Calculated values: mean nearest-neighbour distance and maximum atomic spin moment of crystals of two elements

Listed here are 15 crystals of two elements together with their mean nearest-neighbour distance and maximum atomic spin moment. All values were obtained from PBEsol calculations carried out in VASP.

| crystal | structure | mean nearest-neighbour distance (Å) | max. spin moment of an atom (μB) |
|---|---|---|---|
| NiCu | Fdd2 | 2.45 | 0.202 |
| Co2Pb3 | P-4c2 | 2.62 | 0.814 |
| NiPd3 | P6_3/mmc | 2.65 | 0.882 |
| FeB | Pnma | 1.96 | 1.161 |
| AlCo4 | R-3m | 2.43 | 1.623 |
| Co7Pt | Fmm2 | 2.46 | 1.664 |
| Co6Ag | P-3m1 | 2.42 | 1.676 |
| Pr2O3 | P6/mmm | 2.35 | 1.847 |
| FeCo5 | P-62m | 2.45 | 2.353 |
| FeNi | P2/m | 2.46 | 2.568 |
| FeCo | Pmm2 | 2.41 | 2.593 |
| FeAg | P4/mmm | 2.67 | 2.799 |
| FePd | CsCl type | 2.60 | 3.037 |
| HoN | rock salt | 2.41 | 3.842 |
| GdAs | rock salt | 2.90 | 6.795 |

Among these crystals, GdAs shows the largest maximum atomic spin moment (6.795 μB), while NiCu shows the smallest (0.202 μB). The mean nearest-neighbour distance and the maximum atomic spin moment of these crystals show no evident connection.